**Calculated Young's modulus and density for crystals that contain sulfur**

Calculated Young's modulus and density for 11 crystals that contain sulfur are tabulated here. Method: SevenNet-l3i5, program: SevenNet 0.13.0.

| crystal | structure | Young's modulus (GPa) | density (g/cm³) |
|---|---|---|---|
| Nb2S5 | C2/m | 22 | 2.70 |
| Ca4TaPS8 | C2/m | 63 | 3.31 |
| Ti2FeS4 | spinel | 40 | 3.71 |
| Al2CuS2O2 | Imma | 111 | 3.94 |
| TaNbS8 | P422 | 74 | 4.59 |
| Ba3PbS2O10 | Cm | 23 | 4.81 |
| Zn3Te2S | I-4m2 | 58 | 5.09 |
| Zn5Te4S | R3m | 52 | 5.21 |
| ScTaPb2S6 | C2/m | 58 | 5.96 |
| Pb4SeS3 | C2/m | 62 | 7.49 |
| VTl2CS | P-6m2 | 73 | 8.76 |

This table shows no consistent relation between the Young's modulus and the density. Al2CuS2O2 has the highest Young's modulus (111 GPa), Nb2S5 the lowest (22 GPa). TaNbS8 and VTl2CS have nearly the same Young's modulus (74 GPa and 73 GPa), but their density differs clearly: 4.59 g/cm³ against 8.76 g/cm³.